**Electron affinity, band gap and mean nearest-neighbour distance of films that contain potassium**

Each row is one of 15 films that contain potassium. The columns give the electron affinity, band gap and mean nearest-neighbour distance. These are calculated values, obtained with PBE in VASP.

```
crystal           crystal structure                     film  electron affinity (eV)  band gap (eV)  mean nearest-neighbour distance (Å)
CsKTe3(110)                  Cmc2_1                   13.9 Å                     3.6           0.67                                 3.17
CsKBr2(11-20)                  R-3m                    7.4 Å                     1.7           3.52                                 3.38
KAg3Se2(100)                   C2/m                    7.5 Å                     3.6           0.41                                 2.76
K2Sn2SbAs(11-20)               P3m1                    4.3 Å                     2.5           0.67                                 2.93
KCl(110)                  CsCl type                   13.6 Å                     1.3           4.22                                 3.29
KNaCl2(11-20)                  R-3m                    6.4 Å                     1.7           4.09                                 2.86
K2PtBr6(111)                  Fm-3m                    6.1 Å                     4.7           1.58                                 2.71
Rb2KI3(001)                       –  11 Å, Rb at the surface                     1.6           3.91                                 3.59
KInS2(11-20)                   R-3m                    7.9 Å                     2.8           2.40                                 2.70
KClO4(001)                     Pnma                    3.7 Å                     1.9           5.40                                 1.70
Cs2KScCl6(110)                Fm-3m                   15.7 Å                     2.7           3.81                                 2.78
Rb2KCl3(110)                      –   8 Å, Rb at the surface                     1.2           4.12                                 3.31
K4NaCl5(11-20)                 R-3m                    6.6 Å                     1.6           4.07                                 3.02
KNa2I3(001)                       –  11 Å, Na at the surface                     2.8           3.34                                 3.33
KSbS2(001)                     C2/c                    8.9 Å                     3.2           1.47                                 2.64
```

K2PtBr6(111) has the largest electron affinity in the table, 4.7 eV. Rb2KCl3(110) has the smallest electron affinity, 1.2 eV. The table shows a trend. Where the electron affinity is larger, the band gap is mostly smaller. Compare KClO4(001) and Rb2KI3(001). KClO4(001) has the larger electron affinity, 1.9 eV against 1.6 eV. But its band gap is larger, 5.40 eV against 3.91 eV. Of the crystals listed, 6 contain chlorine. On average their electron affinity is 1.7 eV. The other crystals average 2.9 eV.